### Computed values for germanium-doped crystals: change in volume per atom and substitution energy

Each row of the table is one of 9 germanium-doped crystals. The change in volume per atom and substitution energy are given for each. The calculations used PBE and were run in CP2K.

| crystal | crystal structure | defect | change in volume (%) | substitution energy (eV) |
|---|---|---|---|---|
| Al2Ga2SiO8 | C2/m | Ge-doped, cell of 26 atoms | 1.61 | 2.84 |
| In5As2P3 | R3m | Ge-doped, cell of 30 atoms | -0.05 | 1.27 |
| GaInAs2 | P-4m2 | Ge-doped, cell of 32 atoms | -0.42 | 0.88 |
| PdRuSi4 | R-3m | Ge-doped, cell of 24 atoms | 1.02 | 0.39 |
| CoCuSi4 | R-3m | Ge-doped, +4.5% biaxial strain in the (0001) plane, cell of 24 atoms | 0.60 | 0.36 |
| Si5Sn | Fmm2 | Ge-doped, cell of 36 atoms | 0.43 | 0.00 |
| Na3AsS4 | I-43m | Ge-doped, cell of 32 atoms | -0.61 | -0.02 |
| CaAl2 | cubic Laves | Ge-doped, cell of 24 atoms | -0.34 | -0.24 |
| Cu3SbSe4 | I-42m | Ge-doped, cell of 32 atoms | -1.87 | -0.62 |

Now compare substitution energy and change in volume per atom. Crystals with a higher substitution energy mostly have a larger change in volume per atom as well. This is a tendency, not a strict rule. The trend does not hold for every pair. Compare Ge-doped GaInAs2 with Ge-doped Si5Sn. The substitution energy of Ge-doped GaInAs2 is 0.88 eV, that of Ge-doped Si5Sn is 0.00 eV. But the change in volume per atom of Ge-doped GaInAs2 is smaller, at -0.42 % against 0.43 %. Which crystal has the largest change in volume per atom? It is Ge-doped Al2Ga2SiO8, at 1.61 %. The smallest belongs to Ge-doped Cu3SbSe4, at -1.87 %. In this table, 4 crystals contain silicon. Their mean change in volume per atom is 0.92 %. The remaining crystals average -0.66 %. The defects are neutral. Their energies are for atoms exchanged with the pure elements.